This table collects calculated volume per atom and density of states near the Fermi level for 16 crystals that contain carbon, obtained with r2SCAN as implemented in VASP.

```
crystal              volume per atom (Å³)  DOS within 0.2 eV of the Fermi level (states/eV per atom)
Lu3TlC (Pm-3m)                     21.583                                                       0.08
ZrHfWC (P-6m2)                     16.365                                                       0.81
Ti4AlGaC2 (P-6m2)                  13.762                                                       0.32
Ti2SiC (Pmmn)                      13.253                                                       0.35
TaVC (P3m1)                        12.394                                                       0.32
Hf3Nb2C5 (I4/mmm)                  11.993                                                       0.25
TaNbVC2 (R3m)                      11.967                                                       0.37
Ta2NbCN2 (Pm)                      11.704                                                       0.21
ZrVC2 (C2/m)                       11.005                                                       0.43
TaMoCN (P-6m2)                     10.758                                                       0.45
Hf2Ti3CN4 (R-3m)                   10.535                                                       0.36
AlNi3C (Pm-3m)                     10.464                                                       0.39
TiTa2Cr2C5 (I4/mmm)                10.359                                                       0.37
NbV2CN2 (Pm)                       10.306                                                       0.22
LuB2C2 (P4/mbm)                     9.723                                                       0.16
NbV3C4 (Cmmm)                       9.555                                                       0.47
```

No clear connection between density of states near the Fermi level and volume per atom appears in these data. Averaged over the 3 crystals that contain hafnium, the density of states near the Fermi level is 0.47 states/eV per atom, compared with 0.32 states/eV per atom for the rest.